## Volume per atom, density and formation energy of crystals that contain zirconium

We consider 8 crystals that contain zirconium. Their volume per atom, density and formation energy were calculated with SevenNet at the SevenNet-l3i5 level and are listed below. The mean atomic mass is included for reference. It is derived from the formula, not from the calculations.

| crystal | structure | volume per atom (Å³) | mean atomic mass (u) | density (g/cm³) | formation energy (eV/atom) |
|---|---|---|---|---|---|
| ZrSiO4 | I4_1/amd | 11.32 | 30.6 | 4.48 | -3.091 |
| Ca2ZrSnO6 | Pm | 14.27 | 38.6 | 4.49 | -2.618 |
| Y4Zr3HfO14 | R-3m | 13.48 | 46.9 | 5.78 | -3.447 |
| Zr3O | P6_322 | 18.20 | 72.4 | 6.61 | -1.370 |
| ZrTe | WC type | 24.44 | 109.4 | 7.43 | -0.858 |
| ZrHfO4 | R-3m | 11.14 | 55.6 | 8.29 | -3.371 |
| ZrTaC2 | P-6m2 | 12.71 | 74.0 | 9.67 | -0.185 |
| LuZrAu3Pt | Cm | 19.47 | 175.4 | 14.95 | -0.857 |

In general, a higher formation energy goes together with a higher mean atomic mass. An exception is ZrSiO4. Its formation energy of -3.091 eV/atom exceeds the -3.447 eV/atom of Y4Zr3HfO14, but its mean atomic mass, 30.6 u, is lower than that of Y4Zr3HfO14, 46.9 u.

With formation energy values of -0.858 eV/atom and -0.857 eV/atom, ZrTe and LuZrAu3Pt are close in this respect. Their mean atomic masses, 109.4 u and 175.4 u, are not. Averaged over the 5 crystals that contain oxygen, the formation energy is -2.779 eV/atom. For the remaining crystals the mean is -0.633 eV/atom.